**Calculated volume per atom, Debye temperature, density and band gap, crystals of three elements**

The table below lists the volume per atom, Debye temperature, density and band gap of 12 crystals of three elements, all calculated with PBE in the unnamed plane-wave code.

```
crystal    structure  volume per atom (Å³)  elastic Debye temperature (K)  density (g/cm³)  band gap (eV)
Al3GaCo4       Im-3m                 11.68                         560.66             6.87           0.00
HfVN2          P-6m2                 10.23                         557.97            10.45           0.00
ZnCdO2        P4/mmm                 12.04                         379.84             7.23           0.00
Sr3AlN3       P6_3/m                 19.51                         354.58             4.04           0.51
AlIn2P3         P3m1                 24.48                         341.51             3.95           1.01
Ba3SrSi8         R32                 25.07                         328.42             4.00           0.00
Ba3SrO4        Pm-3m                 20.71                         315.54             5.65           2.21
Ga3In2As5         C2                 25.93                         279.55             5.21           0.00
SiGe4Sn3       P-43m                 27.77                         279.24             5.04           0.00
Y2BiSb        P4/mmm                 30.77                         234.21             6.86           0.00
Li2MgHg       P4/mmm                 18.98                         219.85             5.22           0.00
In2SbAs          R3m                 33.01                         205.13             5.36           0.00
```

At the top of the range for Debye temperature stood Al3GaCo4 with 560.66 K, and at the bottom stood In2SbAs with 205.13 K. A higher Debye temperature tended to go with a smaller volume per atom in this table. One case ran the other way: Ba3SrSi8, with the higher Debye temperature (328.42 K against 219.85 K for Li2MgHg), had a volume per atom of 25.07 Å³, larger than the 18.98 Å³ of Li2MgHg.